The table below lists the maximum gap near the Fermi level and change in volume per atom of 9 aluminium-doped crystals that contain oxygen, all calculated with r2SCAN in VASP 6.6.1.

```
crystal    crystal structure                                                              defect  max. gap near the Fermi level (eV)  change in volume (%)
ZnSnO3                   R32                                          Al-doped, cell of 40 atoms                                1.77                -0.211
MgZn3O4                 P3m1                                          Al-doped, cell of 32 atoms                                1.55                -0.078
Mg2ZnO3                P-6m2                                          Al-doped, cell of 36 atoms                                2.51                 0.095
CdO                 wurtzite  Al-doped, −1% biaxial strain in the (0001) plane, cell of 36 atoms                                0.21                -1.992
GeO2                P4_2/mnm                                          Al-doped, cell of 24 atoms                                2.82                -0.301
Li2GeO3               Cmc2_1                                          Al-doped, cell of 36 atoms                                3.86                -0.174
TiSi2GeO8                 Pm                                          Al-doped, cell of 48 atoms                                1.87                -0.197
SiO2                    C2/c                                          Al-doped, cell of 24 atoms                                6.14                 3.290
Si3GeO8                   C2                                          Al-doped, cell of 24 atoms                                5.18                 3.795
```

Al-doped Si3GeO8 has the largest change in volume per atom in the table, 3.795 %, while Al-doped CdO has the smallest, -1.992 %. Crystals with a larger maximum gap near the Fermi level mostly have a larger change in volume per atom as well. With a maximum gap near the Fermi level of 2.82 eV, Al-doped GeO2 outranks Al-doped MgZn3O4 at 1.55 eV. Its change in volume per atom, however, comes out smaller: -0.301 % for Al-doped GeO2 against -0.078 % for Al-doped MgZn3O4. The mean change in volume per atom reaches 2.296 % in the 3 crystals that contain silicon and -0.444 % in the remaining crystals.